**Point defects in crystals that contain zinc: defect formation energy, gap between filled and empty levels and outward shift of the neighbours**

This table lists the defect formation energy, gap between filled and empty levels and outward shift of the neighbours of 9 point defects in crystals that contain zinc, calculated with PBE in the unnamed code.

| crystal | crystal structure | defect | defect formation energy (eV) | gap between filled and empty levels (eV) | mean outward shift of neighbours (Å) |
|---|---|---|---|---|---|
| Zn2SeS | P3m1 | S-on-Se antisite (site 2 of 2), cell of 32 atoms | -0.2 | 1.358 | -0.1 |
| Mg2Zn5O7 | R3m | O vacancy (site 6 of 7), cell of 41 atoms | 4.2 | 0.663 | -0.1 |
| Zn5Cd2O7 | R3m | O vacancy (site 6 of 7), cell of 41 atoms | 3.2 | 0.502 | -0.1 |
| ZnHgO2 | P3m1 | O vacancy (1-fold site), cell of 35 atoms | 0.2 | 0.454 | 0.4 |
| ZnAl2Se4 | I-4 | Al vacancy (site 1 of 2), cell of 34 atoms | 3.8 | 0.414 | -0.4 |
| Zn2TeSe | P3m1 | Se-on-Zn antisite (next to 1 Se and 3 Te), cell of 36 atoms | 2.5 | 0.218 | 0.1 |
| ZnCd3O4 | P-43m | Cd vacancy, cell of 31 atoms | 4.6 | 0.000 | 0.2 |
| MgZnO2 | P3m1 | Zn vacancy, cell of 35 atoms | 5.5 | 0.000 | 0.3 |
| ZnF2 | P4_2/mnm | F vacancy, cell of 23 atoms | 5.0 | 0.000 | 0.1 |

The defect formation energy ranges from -0.2 eV for the S-on-Se antisite in Zn2SeS to 5.5 eV for the Zn vacancy in MgZnO2. Across the table, the gap between filled and empty levels mostly falls as the defect formation energy rises, though not in every case.

One case that departs from this is the O vacancy in Mg2Zn5O7, whose defect formation energy of 4.2 eV exceeds the 2.5 eV of the Se-on-Zn antisite in Zn2TeSe, while its gap between filled and empty levels of 0.663 eV is larger than the 0.218 eV of the Se-on-Zn antisite in Zn2TeSe. Separating the 3 crystals that contain selenium from the others gives mean values of the defect formation energy of 2.0 eV and 3.8 eV, respectively. Each defect is neutral. The reference for its energy is the exchange of atoms with the pure elements.